Below are 14 point defects in crystals that contain silicon. For each one the table gives the density of states near the Fermi level, change in volume per atom and distance to the site's neighbours, as calculated with PBEsol in VASP.

```
crystal     crystal structure                                           defect  DOS within 0.4 eV of the Fermi level (states/eV per atom)  change in volume (%)  mean distance to neighbours (Å)
Ti3TaSi4                 Pmmm                                         12.5% Sn                                                       0.60                   4.6                           2.8451
CoNiSi4                P4/mmm                       Au-doped, cell of 24 atoms                                                       0.19                   4.2                           2.4868
SiC                        Pm                        N-doped, cell of 24 atoms                                                       0.04                   3.6                           2.2631
Si3Ge2SnC2                 Pm                                          12.5% P                                                       0.11                   3.4                           2.3808
TaSi2                  P6_222                       Sb-doped, cell of 27 atoms                                                       0.31                   2.3                           2.9132
PdPtSi2                Pmc2_1                                           25% Ge                                                       0.26                   2.3                           2.6384
Si5GeC4                  Imm2                                          12.5% B                                                       0.05                   2.1                           1.9677
TiSi2                    Fddd                       Zr-doped, cell of 36 atoms                                                       0.36                   1.6                           2.7244
TiNiSi2                  Pmmm  25% Ta, +1.5% biaxial strain in the (010) plane                                                       0.50                   1.0                           2.6585
WSi2                   I4/mmm                       Nb-doped, cell of 27 atoms                                                       0.17                   0.8                           2.6261
CaSi2                    R-3m                       Ga-doped, cell of 24 atoms                                                       0.18                   0.7                           2.3960
NbReSi                  P-62m                                         11.1% Hf                                                       0.52                   0.6                           2.8081
TiNbSi2                  Immm  10% As, +0.5% biaxial strain in the (001) plane                                                       0.51                  −0.1                           2.8589
NaAlSi                 P4/nmm                                         6.25% Mg                                                       0.18                  −0.9                           3.2630
```

At the top end of the distance to the site's neighbours range sits NaAlSi with 6.25% Mg with 3.2630 Å, and at the bottom end sits Si5GeC4 with 12.5% B with 1.9677 Å. In most cases, the crystals with a higher density of states near the Fermi level also show a larger distance to the site's neighbours. Counterexample: TiNiSi2 with 25% Ta, density of states near the Fermi level 0.50 states/eV per atom, distance to the site's neighbours 2.6585 Å, against NaAlSi with 6.25% Mg, density of states near the Fermi level 0.18 states/eV per atom, distance to the site's neighbours 3.2630 Å. The density of states near the Fermi level is higher for TiNiSi2 with 25% Ta, the distance to the site's neighbours smaller. Likewise, the density of states near the Fermi level of NbReSi with 11.1% Hf (0.52 states/eV per atom) is higher than that of Sb-doped TaSi2 (0.31 states/eV per atom), yet the distance to the site's neighbours of NbReSi with 11.1% Hf is smaller, at 2.8081 Å against 2.9132 Å. On average, the distance to the site's neighbours is 2.2039 Å for the 3 crystals that contain carbon, and 2.7471 Å for the others.